The table lists the change in volume per atom, density of states near the Fermi level and distance to the site's neighbours of 9 point defects in crystals that contain selenium. All values were calculated with r2SCAN in VASP 6.6.1.

\begin{tabular}{lrrrrr}
\hline
crystal & crystal structure & defect & change in volume (\%) & DOS within 0.4 eV of the Fermi level (states/eV per atom) & mean distance to neighbours (Å) \\
\hline
Cr2Se3 & R-3 & 12.5\% Co & -3.0 & 0.3 & 2.4757 \\
PdPtTe2Se2 & Pm & P-doped, cell of 24 atoms & -1.6 & 0.3 & 2.3873 \\
GaIn2Te2Se & P3m1 & Zn-doped, cell of 24 atoms & -1.1 & 0.4 & 2.8509 \\
InAgSe2 & P3m1 & P-doped, cell of 36 atoms & -0.9 & 0.2 & 2.3924 \\
AgSnSe2 & R-3m & 14.3\% Ti & -0.8 & 0.3 & 2.6245 \\
CdPd5Se & P4/mmm & 20\% Pt & 0.2 & 0.3 & 2.8121 \\
MgSe2 & P6\_3/mmc & Br-doped, cell of 24 atoms & 1.3 & 0.2 & 2.7112 \\
Cd3SeS2 & I4/mmm & 25\% As & 1.6 & 0.3 & 2.7903 \\
Zn2GaCuSe4 & R3m & 25\% Al, +1\% biaxial strain in the (0001) plane & 6.4 & 0.3 & 2.4663 \\
\hline
\end{tabular}

In this table the distance to the site's neighbours and the change in volume per atom show no clear relation.